### Computed density and Young's modulus, crystals of space group C2 that contain arsenic

I ran PET-OMat-S calculations in UPET for 8 crystals of space group C2 that contain arsenic and collected their density and Young's modulus in the table below.

```
crystal       density (g/cm³)  Young's modulus (GPa)
Li8V2SbAsO12            4.028                    124
Cd2Sn2AsP3              4.842                     72
Ga3In2As5               5.192                     78
Cd2Ge2Bi2AsP            6.179                     44
AlGa2In3As6             5.000                     76
In4SbAsP2               5.034                     63
Zn2Pb2As3P              6.183                     63
ZnSiSbAs                4.789                     82
```

Sorting by density roughly reverses the order by Young's modulus, since higher densities tend to come with lower Young's moduli. An exception is Ga3In2As5: its density is higher than that of Cd2Sn2AsP3 (5.192 g/cm³ against 4.842 g/cm³), yet its Young's modulus is higher (78 GPa against 72 GPa). Taking only the 3 crystals that contain antimony, I get a mean density of 4.617 g/cm³, against 5.479 g/cm³ for all other entries. Zn2Pb2As3P has the highest density in the table, 6.183 g/cm³, and Li8V2SbAsO12 has the lowest density, 4.028 g/cm³.